The table lists outward shift of the neighbours, maximum shift of a host atom and defect formation energy for 8 cadmium vacancies. All values are calculated with MACE-MPA-0+D3(BJ) in MACE.

| crystal | crystal structure | defect | mean outward shift of neighbours (Å) | max. shift of a host atom (Å) | defect formation energy (eV) |
|---|---|---|---|---|---|
| HgCdTe2 | Cm | Cd vacancy (site 1 of 3), cell of 35 atoms | −0.289 | 0.3 | 1.14 |
| ZnCd3Te2Se2 | Cmm2 | Cd vacancy (site 1 of 2), cell of 31 atoms | −0.269 | 0.4 | 1.50 |
| Cd6TeS5 | P3m1 | Cd vacancy (site 3 of 6), cell of 35 atoms | −0.199 | 0.3 | 3.03 |
| MnCd4S5 | R3m | Cd vacancy (site 1 of 4), cell of 29 atoms | −0.183 | 0.3 | 2.52 |
| MgZn2CdO4 | R3m | Cd vacancy, cell of 31 atoms | −0.017 | 0.2 | 3.82 |
| CdS | rock salt | Cd vacancy, cell of 31 atoms | 0.114 | 0.1 | 2.61 |
| CdH2O2 | P-3m1 | Cd vacancy, −1.6% biaxial strain in the (0001) plane, cell of 44 atoms | 0.169 | 1.6 | 3.11 |
| CdCl2 | R-3m | Cd vacancy, cell of 47 atoms | 0.201 | 0.2 | 3.46 |

The Cd vacancy in MgZn2CdO4 tops the table in defect formation energy with 3.82 eV, and the Cd vacancy in HgCdTe2 comes last with 1.14 eV. Mostly, a crystal with a higher defect formation energy also has a larger outward shift of the neighbours. For the Cd vacancy in MgZn2CdO4 the defect formation energy is higher than for the Cd vacancy in CdH2O2 (3.82 eV, 3.11 eV), but the outward shift of the neighbours is smaller (−0.017 Å, 0.169 Å). Averaged over the 3 crystals that contain tellurium, defect formation energy is 1.89 eV. The remaining crystals average 3.10 eV.

Defect energies are for neutral defects, with atoms exchanged with the pure elements.